For each of 6 crystals of space group P3m1, the density, maximum atomic spin moment, mean nearest-neighbour distance and degree of spin polarisation near the Fermi level were calculated using PBE as implemented in GPAW, and the results are collected in the following table.

| crystal | density (g/cm³) | max. spin moment of an atom (μB) | mean nearest-neighbour distance (Å) | degree of spin polarisation (%) |
|---|---|---|---|---|
| HfTa2CrN4 | 10.41 | 1.68 | 1.980 | 11 |
| TaCoW | 15.31 | 0.90 | 2.652 | 15 |
| VSi3C4 | 3.50 | 0.55 | 1.905 | 16 |
| NiCuRh | 9.88 | 0.71 | 2.546 | 37 |
| Mn2BeSeS2 | 3.54 | 4.18 | 2.292 | 44 |
| CoNiCu | 8.89 | 1.70 | 2.475 | 68 |

The mean nearest-neighbour distance ranges from 1.905 Å for VSi3C4 to 2.652 Å for TaCoW. There is a broad tendency for the density to increase with the mean nearest-neighbour distance: entries with a larger mean nearest-neighbour distance mostly show a higher density. The trend does not hold for CoNiCu and HfTa2CrN4. The mean nearest-neighbour distance is larger for CoNiCu (2.475 Å) than for HfTa2CrN4 (1.980 Å), but the density of CoNiCu, 8.89 g/cm³, is lower than the 10.41 g/cm³ of HfTa2CrN4.